The table lists the volume per atom, longitudinal speed of sound, transverse speed of sound and maximum zone-centre phonon frequency without LO shift of 11 crystals that contain iron. All values were calculated with EAM in LAMMPS.

<table>
<tr><th>crystal</th><th>volume per atom (Å³)</th><th>longitudinal speed of sound (km/s)</th><th>transverse speed of sound (km/s)</th><th>max. phonon at Γ, no LO shift (cm⁻¹)</th></tr>
<tr><td>Fe3Pd5 (Pm)</td><td>13.699</td><td>4.84</td><td>2.3</td><td>245</td></tr>
<tr><td>Fe5Co2 (C2/m)</td><td>11.508</td><td>5.84</td><td>3.0</td><td>310</td></tr>
<tr><td>FeCo4 (I4/mmm)</td><td>11.236</td><td>5.21</td><td>2.5</td><td>293</td></tr>
<tr><td>Fe2CoNi (Cmmm)</td><td>11.366</td><td>4.92</td><td>2.4</td><td>297</td></tr>
<tr><td>Fe2PdPt (P4/mmm)</td><td>12.986</td><td>4.50</td><td>2.0</td><td>248</td></tr>
<tr><td>Fe3Co3Ni5Pt (Pm)</td><td>11.284</td><td>4.94</td><td>2.4</td><td>305</td></tr>
<tr><td>Fe2Ni4PdPt (Pmm2)</td><td>11.904</td><td>4.61</td><td>2.2</td><td>287</td></tr>
<tr><td>Fe6Co6NiPt (P4mm)</td><td>11.454</td><td>5.35</td><td>2.6</td><td>291</td></tr>
<tr><td>FeCo3Ni4 (P2/m)</td><td>11.064</td><td>5.48</td><td>2.8</td><td>318</td></tr>
<tr><td>FeNi2Pd (R3m)</td><td>12.249</td><td>4.78</td><td>2.3</td><td>283</td></tr>
<tr><td>Fe4Co3Ni (Im-3m)</td><td>11.409</td><td>5.52</td><td>2.7</td><td>319</td></tr>
</table>

The highest maximum zone-centre phonon frequency without LO shift in the table is that of Fe4Co3Ni. The lowest is that of Fe3Pd5. The maximum zone-centre phonon frequency without LO shift and the longitudinal speed of sound tend to go together. A higher maximum zone-centre phonon frequency without LO shift mostly comes with a higher longitudinal speed of sound. One exception is Fe2CoNi against Fe6Co6NiPt. Fe2CoNi has the higher maximum zone-centre phonon frequency without LO shift (297 cm⁻¹ against 291 cm⁻¹). Yet its longitudinal speed of sound is lower: 4.92 km/s against 5.35 km/s. Likewise, compare Fe2Ni4PdPt with Fe3Pd5. The maximum zone-centre phonon frequency without LO shift of Fe2Ni4PdPt is 287 cm⁻¹, and that of Fe3Pd5 is 245 cm⁻¹. The higher maximum zone-centre phonon frequency without LO shift belongs to Fe2Ni4PdPt. The longitudinal speed of sound of Fe2Ni4PdPt is nevertheless lower, with 4.61 km/s against 4.84 km/s. The mean maximum zone-centre phonon frequency without LO shift is 266 cm⁻¹ for the 4 crystals that contain palladium. It is 305 cm⁻¹ for the others.

Calculations of this kind do not show whether all of these crystals can be made. Some of them exist only on paper.